**Computed band gap and mean nearest-neighbour distance, sheets that contain platinum**

The following table holds calculated band gap and mean nearest-neighbour distance for 10 sheets that contain platinum. We run all calculations with PBE in VASP.

```json
[
  {"crystal": "Pt3TeSe2S3", "band gap (eV)": 1.3, "mean nearest-neighbour distance (Å)": 2.479},
  {"crystal": "PdPtTeSe2S", "band gap (eV)": 1.3, "mean nearest-neighbour distance (Å)": 2.395},
  {"crystal": "ZnPt3Se4", "band gap (eV)": 0.3, "mean nearest-neighbour distance (Å)": 2.470},
  {"crystal": "MnPtSe4", "band gap (eV)": 0.3, "mean nearest-neighbour distance (Å)": 2.497},
  {"crystal": "Zr2PtSe2S4", "band gap (eV)": 1.1, "mean nearest-neighbour distance (Å)": 2.486},
  {"crystal": "HfPt2S6", "band gap (eV)": 1.6, "mean nearest-neighbour distance (Å)": 2.430},
  {"crystal": "CdPt3Se4", "band gap (eV)": 0.4, "mean nearest-neighbour distance (Å)": 2.486},
  {"crystal": "TiPtTe2S2", "band gap (eV)": 0.0, "mean nearest-neighbour distance (Å)": 2.479},
  {"crystal": "ZrPtTe2S2", "band gap (eV)": 0.0, "mean nearest-neighbour distance (Å)": 2.553},
  {"crystal": "HfPtTe2S2", "band gap (eV)": 0.0, "mean nearest-neighbour distance (Å)": 2.546}
]
```

In most cases, a larger band gap goes together with a smaller mean nearest-neighbour distance. Compare MnPtSe4 with TiPtTe2S2: MnPtSe4 has the larger band gap, 0.3 eV against 0.0 eV, while its mean nearest-neighbour distance of 2.497 Å is larger than the 2.479 Å of TiPtTe2S2.